## Net spin moment per atom outside the frozen 4f shells and formation energy of crystals of space group Imm2

The following table holds calculated values. It gives the net spin moment per atom outside the frozen 4f shells and formation energy for 6 crystals of space group Imm2. The calculations used PBE in VASP. Unlike the other columns, the mean atomic mass does not come from the calculations. It is read off the formula.

```
crystal      net moment per atom, without frozen 4f (μB)  formation energy (eV/atom)  mean atomic mass (u)
SmTiCo11                                            1.15                       -0.11                  65.1
DyAl6GaFe5                                          0.65                       -0.39                  51.8
Tb3Al3CoPd2                                         0.00                       -0.67                  92.2
ErTiFe11C                                           1.52                       -0.10                  60.1
ErTiCo11                                            1.15                       -0.14                  66.4
TbFe11Re                                            1.65                       -0.02                  73.8
```

TbFe11Re has the highest formation energy in the table, at -0.02 eV/atom. Tb3Al3CoPd2 has the lowest, at -0.67 eV/atom. In most cases, the crystal with the higher formation energy also has the larger net spin moment per atom outside the frozen 4f shells. Of the crystals in the table, 3 contain titanium. For these, the formation energy averages -0.12 eV/atom. For the rest, it averages -0.36 eV/atom.